Sodium-doped crystals: change in volume per atom, maximum gap near the Fermi level and distance to the site's neighbours

We calculated change in volume per atom, maximum gap near the Fermi level and distance to the site's neighbours for 8 sodium-doped crystals. The runs used r2SCAN+rVV10 in the unnamed plane-wave code. Results are in the table.

\begin{tabular}{lrrrrr}
\hline
crystal & crystal structure & defect & change in volume (\%) & max. gap near the Fermi level (eV) & mean distance to neighbours (Å) \\
\hline
GeSb2Te4 & R3m & Na-doped, cell of 28 atoms & -1.80 & 0.4 & 3.1074 \\
PbTe & rock salt & Na-doped, cell of 32 atoms & -1.24 & 1.0 & 3.2283 \\
Ba4Zr3O10 & I4/mmm & Na-doped, cell of 34 atoms & -0.69 & 3.7 & 2.9078 \\
SrCl2 & fluorite & Na-doped, cell of 48 atoms & -0.42 & 5.8 & 3.0116 \\
InSe & P6\_3/mmc & Na-doped, cell of 32 atoms & 0.27 & 0.3 & 3.0614 \\
BiFeO3 & R3c & Na-doped, cell of 40 atoms & 0.42 & 0.6 & 2.2095 \\
LiO & P6\_3/mmc & Na-doped, cell of 72 atoms & 1.65 & 2.8 & 2.2234 \\
ZrO2 & P2\_1/c & Na-doped, cell of 24 atoms & 1.95 & 3.2 & 2.3164 \\
\hline
\end{tabular}

Crystals with a larger distance to the site's neighbours mostly have a smaller change in volume per atom. An exception: Na-doped InSe has a larger distance to the site's neighbours than Na-doped Ba4Zr3O10 (3.0614 Å, 2.9078 Å), but a larger change in volume per atom (0.27 %, -0.69 %). For crystals that contain oxygen (4 of them), the average distance to the site's neighbours is 2.4143 Å. For the others it is 3.1022 Å. The distance to the site's neighbours of Na-doped PbTe is the largest in the set (3.2283 Å). The distance to the site's neighbours of Na-doped BiFeO3 is the smallest (2.2095 Å).